## Calculated lattice parameter a, elastic constant C44 and density of states near the Fermi level of crystals with the Heusler structure

The table contains 6 crystals with the Heusler structure. For each crystal it shows the lattice parameter a, elastic constant C44 and density of states near the Fermi level, calculated with LDA in the unnamed code.

```
crystal	a (Å)	C44 (GPa)	DOS within 0.2 eV of the Fermi level (states/eV per atom)
MnCo2Si	5.51	163.8	0.37
MnGaCo2	5.57	166.9	0.51
AlCo2Mo	5.76	121.2	1.14
AlRu2Mo	6.02	121.3	0.88
AlOs2Mo	6.06	146.9	0.58
Ti2AlMo	6.23	48.4	0.72
```

The table shows a tendency for the elastic constant C44 to decrease as the density of states near the Fermi level increases. Some crystals do not fit this tendency. The tendency does not hold for MnGaCo2 and MnCo2Si. For MnGaCo2, the density of states near the Fermi level is 0.51 states/eV per atom and the elastic constant C44 is 166.9 GPa. For MnCo2Si, they are 0.37 states/eV per atom and 163.8 GPa. So MnGaCo2 has the higher density of states near the Fermi level but the higher elastic constant C44.

The elastic constant C44 is highest for MnGaCo2, at 166.9 GPa, and lowest for Ti2AlMo, at 48.4 GPa. Split the table in two groups. The 3 crystals that contain cobalt have a mean elastic constant C44 of 150.6 GPa, and all others have a mean of 105.5 GPa.